# Calculated energy above the bulk, minimum direct gap and electron affinity for sheets that contain tellurium

We ran rev-vdW-DF2 calculations in Quantum ESPRESSO 7.5 on 11 sheets that contain tellurium, and what you see in the table are the resulting energy above the bulk, minimum direct gap and electron affinity.

```
crystal,form,energy above the bulk (J/m²),minimum direct gap (eV),electron affinity (eV)
SnTe,2 layers,0.279,0.3,4.3
PbSb2Te4,2 layers,0.364,0.4,4.6
BiSb5Te9,2 layers,0.359,0.5,4.6
Bi2Te3,3 layers,0.345,0.5,4.7
Sb4Te3Se3,single layer,0.342,0.6,4.9
PbPTe3,2 layers,0.265,0.9,4.4
WMoTe4,3 layers,0.352,0.9,4.1
Bi2Sb2Te5S,single layer,0.333,1.0,4.6
Ga5InTe6,2 layers,0.282,1.2,4.0
AlTe,single layer,0.252,1.9,3.3
CdMoTeO6,2 layers,0.462,3.1,5.2
```

There's a tendency here. Where the energy above the bulk is higher, the electron affinity is usually larger as well. Not every crystal fits, though. PbSb2Te4 has an energy above the bulk of 0.364 J/m² against 0.342 J/m² for Sb4Te3Se3, but its electron affinity, at 4.6 eV, is smaller than the 4.9 eV of Sb4Te3Se3. Likewise for WMoTe4 and Bi2Sb2Te5S: WMoTe4 comes with the higher energy above the bulk (0.352 J/m² versus 0.333 J/m²), and still the electron affinity of WMoTe4 is smaller than that of Bi2Sb2Te5S, 4.1 eV as opposed to 4.6 eV. For energy above the bulk, the two ends are CdMoTeO6 at 0.462 J/m² and AlTe at 0.252 J/m².